Calculated maximum shift of a host atom and density of states near the Fermi level of point defects in crystals that contain germanium

Each row is one of 21 point defects in crystals that contain germanium. The columns give the maximum shift of a host atom and density of states near the Fermi level. These were calculated in VASP 6.6.1 with r2SCAN.

```
crystal,crystal structure,defect,max. shift of a host atom (Å),DOS within 0.4 eV of the Fermi level (states/eV per atom)
Ge3Sn,R3m,"H interstitial, cell of 29 atoms",0.46,0.13
Si3GeSn2,P3m1,"Sn vacancy (site 2 of 2), cell of 23 atoms",0.57,0.26
Si2GeC,R3m,"C vacancy, cell of 27 atoms",1.48,0.16
W4Si7Ge,Amm2,"Si vacancy (site 5 of 5), cell of 23 atoms",0.14,0.30
Si4GeC3,Pmm2,"Ge vacancy, cell of 31 atoms",0.38,0.06
Ti2GeC,P6_3/mmc,"Ti vacancy, cell of 31 atoms",0.09,0.35
Ge9Sn,R3m,"Ge vacancy (site 2 of 9), cell of 29 atoms",2.14,0.20
Si3GeSnC3,P3m1,"Si-on-Sn antisite, cell of 32 atoms",0.23,0.12
Zr4Co7Ge6,Im-3m,"Zr vacancy, cell of 33 atoms",0.16,0.51
Ti4Si7Ge,C2,"O interstitial, cell of 25 atoms",0.36,0.34
Si2Ge3Sn,P3m1,"Si-on-Ge antisite (next to 3 Si and 1 Sn), cell of 24 atoms",0.04,0.06
Ti3Co3Si2Ge,P-62m,"Ti vacancy, cell of 26 atoms",0.39,0.66
Ge,Pm-3m,"Ge interstitial, cell of 33 atoms",0.32,0.40
LiPd2Ge,Heusler,"Ge-on-Pd antisite, cell of 32 atoms",0.05,0.34
Li2AuGe,F-43m,"Au-on-Li antisite (next to 4 Ge and 4 Li), cell of 32 atoms",0.08,0.22
Ge2PbC3,P3m1,"C vacancy (site 2 of 3), cell of 23 atoms",0.18,0.20
PtGe2,Pnnm,"Pt-on-Ge antisite, cell of 24 atoms",0.25,0.39
Ti4AlGeC2,P-6m2,"Al-on-Ti antisite (site 1 of 2), cell of 32 atoms",0.02,0.37
Ca2Pd3Ge,R-3m,"Ca-on-Ge antisite, cell of 24 atoms",0.12,0.43
TaGe2,P6_222,"Ta vacancy, cell of 26 atoms",0.15,0.31
Zr4GeSb7,Pm,"Sb vacancy (site 2 of 7), cell of 23 atoms",0.13,0.35
```

The maximum shift of a host atom ranges from 0.02 Å for the Al-on-Ti antisite in Ti4AlGeC2 to 2.14 Å for the Ge vacancy in Ge9Sn. Knowing the maximum shift of a host atom does not help to predict the density of states near the Fermi level in this set.